**Layer spacing, mean nearest-neighbour distance, interlayer binding energy and minimum direct gap of sheets that contain platinum**

Below are 6 sheets that contain platinum. Their layer spacing, mean nearest-neighbour distance, interlayer binding energy and minimum direct gap come from calculations with PBE+D3(BJ) in VASP.

| crystal | form | layer spacing (Å) | mean nearest-neighbour distance (Å) | binding energy of the two layers (J/m²) | minimum direct gap (eV) |
|---|---|---|---|---|---|
| PtSeS | turned 180°, S over Pt | 5.1968 | 2.4426 | 0.505 | 1.163 |
| PtTeSe | parallel, Te over Se | 6.3283 | 2.5962 | 0.308 | 0.612 |
| PtTe2 | parallel, Te over Te | 6.5846 | 2.6902 | 0.295 | 0.532 |
| PtSe2 | parallel, Se over Se | 6.1774 | 2.5162 | 0.292 | 1.008 |
| PtS2 | parallel, S over S | 5.9732 | 2.3886 | 0.268 | 1.493 |
| PtO2 | turned 180°, O over O | 4.8524 | 2.0460 | 0.264 | 1.984 |

PtO2 has the largest minimum direct gap in the table, at 1.984 eV. PtTe2 has the smallest minimum direct gap, at 0.532 eV. The crystals follow opposite orders for minimum direct gap and for mean nearest-neighbour distance, without exception.